**Gap between filled and empty levels, outward shift of the neighbours and maximum shift of a host atom calculated for point defects in crystals that contain zirconium**

For 16 point defects in crystals that contain zirconium, the gap between filled and empty levels, outward shift of the neighbours and maximum shift of a host atom were calculated with r2SCAN using VASP 6.6.1 and are given below.

```
crystal	crystal structure	defect	gap between filled and empty levels (eV)	mean outward shift of neighbours (Å)	max. shift of a host atom (Å)
ZrHf3O8	I-42m	Zr-on-Hf antisite (8-fold site), cell of 24 atoms	4.93	0.012	0.022
ZrHfO4	Pmn2_1	Hf-on-Zr antisite, cell of 24 atoms	4.28	-0.020	0.021
Zr3TiO8	Immm	Ti-on-Zr antisite (site 1 of 2), cell of 36 atoms	2.90	-0.089	0.159
Ba2ZrTiO6	Fm-3m	Ti-on-Zr antisite, cell of 40 atoms	2.85	-0.075	0.159
ZrTi2GeO8	Cm	O vacancy (site 3 of 8), cell of 35 atoms	1.94	-0.098	0.183
ZrTi2Pb3O9	Pm	Pb vacancy (8-fold site), cell of 29 atoms	1.23	0.221	0.722
ZrHfSe4	–	Hf-on-Zr antisite, sheet, cell of 24 atoms	0.97	-0.024	0.025
Mg2Zr3O8	P6_3mc	Zr-on-Mg antisite (4-fold site), cell of 26 atoms	0.64	-0.021	0.363
ZrSnSe2S2	Cm	Sn-on-Zr antisite (site 2 of 2), cell of 24 atoms	0.40	0.010	0.165
BaZr2PbO6	I4mm	Zr vacancy, cell of 29 atoms	0.27	0.063	0.199
Zr2Sn2Se3S5	Cm	Se-on-Sn antisite (next to 5 S and 1 Se), cell of 24 atoms	0.25	-0.036	0.213
SrZrN2	R-3m	Sr vacancy, cell of 51 atoms	0.00	0.121	0.153
ZrHf2Se6	–	Se vacancy (next to 2 Hf and 1 Zr), sheet, cell of 26 atoms	0.00	0.332	0.339
BaSrZrGeO6	F-43m	Sr vacancy, cell of 39 atoms	0.00	0.099	0.101
Zr3Si3N8	R3	N vacancy (next to 3 Si), cell of 27 atoms	0.00	0.055	0.157
ZrSiS	P4/nmm	S vacancy, cell of 23 atoms	0.00	0.020	0.058
```

Among these crystals, the maximum shift of a host atom is largest for the Pb vacancy in ZrTi2Pb3O9, at 0.722 Å, and smallest for the Hf-on-Zr antisite in ZrHfO4, at 0.021 Å. In this table, the gap between filled and empty levels and the maximum shift of a host atom show no clear relation. The mean maximum shift of a host atom is 0.306 Å for the 4 crystals that contain titanium and 0.151 Å for all others.